I ran PBEsol calculations in Quantum ESPRESSO for 8 crystals of space group I-43m and collected their band gap and minimum optical phonon frequency in the table below. I derived the mean atomic mass from each formula. It is not an output of the calculations.

| crystal | band gap (eV) | min. optical phonon at Γ (cm⁻¹) | mean atomic mass (u) |
|---|---|---|---|
| TaTl3Se4 | 2.01 | 28.79 | 138.75 |
| NbTl3Se4 | 1.85 | 28.12 | 127.74 |
| Na3SbS4 | 1.83 | 61.34 | 39.87 |
| Na3SbSe4 | 0.86 | 60.10 | 63.33 |
| Na3SbTe4 | 0.00 | 13.14 | 87.64 |
| Na3PS4 | 2.13 | 77.53 | 28.52 |
| VTl3Se4 | 1.51 | 30.03 | 122.50 |
| Na3AsSe4 | 0.37 | 54.32 | 57.47 |

I see a tendency for the mean atomic mass to run against the minimum optical phonon frequency: where the minimum optical phonon frequency is higher, the mean atomic mass is mostly lower. One exception is TaTl3Se4: its minimum optical phonon frequency is higher than that of Na3SbTe4 (28.79 cm⁻¹ against 13.14 cm⁻¹), yet its mean atomic mass is higher (138.75 u against 87.64 u). No crystal in the table exceeds Na3PS4 in minimum optical phonon frequency (77.53 cm⁻¹), and none falls below Na3SbTe4 (13.14 cm⁻¹).